The table lists the formation energy, effective electron mass and lattice parameter a of 21 crystals of space group R3 that contain oxygen, calculated with r2SCAN in the unnamed plane-wave code.

\begin{tabular}{lrrr}
\hline
crystal & formation energy (eV/atom) & electron mass (mₑ) & a (Å) \\
\hline
Y3InO6 & -3.3197 & 0.46 & 5.71 \\
Gd3GaO6 & -3.2049 & 0.44 & 5.68 \\
LiTiSnBiO6 & -2.1601 & 0.92 & 5.47 \\
YGaIn2O6 & -2.3612 & 0.28 & 5.44 \\
LuGaIn2O6 & -2.3566 & 0.26 & 5.41 \\
Cd2GeSnO6 & -1.5885 & 0.19 & 5.41 \\
CaMgSn2O6 & -2.3844 & 0.34 & 5.40 \\
LiTi2BiO6 & -2.6444 & 1.66 & 5.38 \\
YScAlInO6 & -3.1661 & 0.47 & 5.35 \\
YAlGaInO6 & -2.7300 & 0.36 & 5.27 \\
Mg2HfSnO6 & -2.8722 & 0.43 & 5.25 \\
AlInO3 & -2.4272 & 0.31 & 5.25 \\
Cd2SiSnO6 & -1.8994 & 0.25 & 5.21 \\
GdGa3O6 & -2.4195 & 0.29 & 5.21 \\
MgZnGeSnO6 & -2.0252 & 0.28 & 5.14 \\
BaScAlB2O7 & -3.1139 & 0.59 & 5.13 \\
ScAl2InO6 & -3.0251 & 0.44 & 5.10 \\
LuAl2GaO6 & -3.0491 & 0.38 & 5.06 \\
ZnCdGe2O6 & -1.6811 & 0.24 & 5.05 \\
AlGa3O6 & -2.3749 & 0.30 & 4.93 \\
Zn4Si3GeO12 & -2.1148 & 0.32 & 4.89 \\
\hline
\end{tabular}

LiTi2BiO6 tops the table in effective electron mass with 1.66 mₑ. Cd2GeSnO6 sits at the bottom with 0.19 mₑ. Crystals with a higher formation energy mostly have a smaller effective electron mass. One exception is LiTiSnBiO6 compared with YAlGaInO6. Its formation energy is higher (-2.1601 eV/atom against -2.7300 eV/atom), while its effective electron mass is larger (0.92 mₑ against 0.36 mₑ).